The table lists the minimum direct gap, effective electron mass and effective hole mass of 8 crystals that contain selenium, all calculated with PBE+D3 in GPAW.

| crystal | minimum direct gap (eV) | electron mass (mₑ) | hole mass (mₑ) |
|---|---|---|---|
| GaInSeS (R3m) | 0.712 | 0.1 | 0.25 |
| In2SeS (P6_3mc) | 0.534 | 0.1 | 0.20 |
| SnSeS (P3m1) | 1.310 | 0.4 | 0.66 |
| Li2Se (antifluorite) | 3.596 | 0.4 | 0.57 |
| In4Se3S (P3m1) | 0.361 | 0.1 | 0.14 |
| GaInSeS (P-6m2) | 0.538 | 0.1 | 0.26 |
| GaSe (R3m) | 0.721 | 0.1 | 0.22 |
| Zn3CdSe2S2 (P3m1) | 0.807 | 0.1 | 0.35 |

In most cases, a larger effective hole mass went with a larger minimum direct gap. One counterexample was GaInSeS (P-6m2), whose effective hole mass of 0.26 mₑ was larger than that of GaSe, at 0.22 mₑ. Its minimum direct gap, 0.538 eV, was nevertheless smaller than the 0.721 eV found for GaSe.